In this round I calculated density of states near the Fermi level and surface energy for 8 films that contain nitrogen using Quantum ESPRESSO with LDA, and I list the values here.

```
crystal         crystal structure    film  DOS within 0.2 eV of the Fermi level (states/eV per atom)  surface energy (J/m²)
TaWN2(11-20)                 P3m1   4.5 Å                                                       0.36                  1.777
LaNiBN(100)                P4/nmm   3.7 Å                                                       0.54                  1.783
TaNb2CN2(001)                Immm  14.0 Å                                                       0.45                  2.228
Ti2N(001)                I4_1/amd  10.9 Å                                                       0.61                  2.326
ZrHfN2(11-20)               P-6m2   6.2 Å                                                       0.60                  3.007
ZrMoCN(11-20)                P3m1   4.5 Å                                                       0.88                  3.047
NbW2CN2(11-20)              P-6m2   7.2 Å                                                       0.46                  3.458
TaN(11-20)                WC type   4.4 Å                                                       0.98                  3.726
```

I see a general tendency for a higher surface energy to go with a higher density of states near the Fermi level. I note an exception in NbW2CN2(11-20) compared with Ti2N(001): its surface energy is higher (3.458 J/m² versus 2.326 J/m²), while its density of states near the Fermi level is lower (0.46 states/eV per atom versus 0.61 states/eV per atom).